Computed values for point defects in crystals that contain sulfur: outward shift of the neighbours, maximum shift of a host atom and density of states near the Fermi level

For 7 point defects in crystals that contain sulfur we have calculated the outward shift of the neighbours, maximum shift of a host atom and density of states near the Fermi level with PBE+D3(BJ), using VASP, and the results are collected in the following table.

\begin{tabular}{lrrrrr}
\hline
crystal & crystal structure & defect & mean outward shift of neighbours (Å) & max. shift of a host atom (Å) & DOS within 0.4 eV of the Fermi level (states/eV per atom) \\
\hline
Hf2TeSe2S & P3m1 & Hf vacancy (next to 3 S and 3 Se), cell of 23 atoms & 0.10 & 0.6 & 0.32 \\
Zr2Pt3Se7S3 & P3m1 & Pt vacancy (site 1 of 3), cell of 44 atoms & 0.06 & 0.2 & 0.35 \\
NbMoS4 & R3m & Nb vacancy, cell of 23 atoms & 0.02 & 0.1 & 0.29 \\
ScNbSe2S2 & P3m1 & S-on-Se antisite (next to 3 Sc), cell of 24 atoms & -0.04 & 0.1 & 0.70 \\
NbS2 & P6\_3/mmc & Nb vacancy, cell of 23 atoms & 0.01 & 0.1 & 0.61 \\
NbWS4 & R3m & S vacancy (site 1 of 4), cell of 23 atoms & -0.03 & 0.0 & 0.41 \\
TiMoSe2S2 & P3m1 & Ti-on-Mo antisite, cell of 24 atoms & 0.00 & 0.0 & 0.51 \\
\hline
\end{tabular}

The density of states near the Fermi level spans a range from 0.29 states/eV per atom for the Nb vacancy in NbMoS4 up to 0.70 states/eV per atom for the S-on-Se antisite in ScNbSe2S2. Crystals with a larger outward shift of the neighbours tend to have a lower density of states near the Fermi level, though the rule is not without exceptions. Exceptions exist, and the Nb vacancy in NbS2 and the S vacancy in NbWS4 provide one. Although the Nb vacancy in NbS2 has the larger outward shift of the neighbours of the two, 0.01 Å against -0.03 Å, its density of states near the Fermi level of 0.61 states/eV per atom is higher than that of the S vacancy in NbWS4, 0.41 states/eV per atom.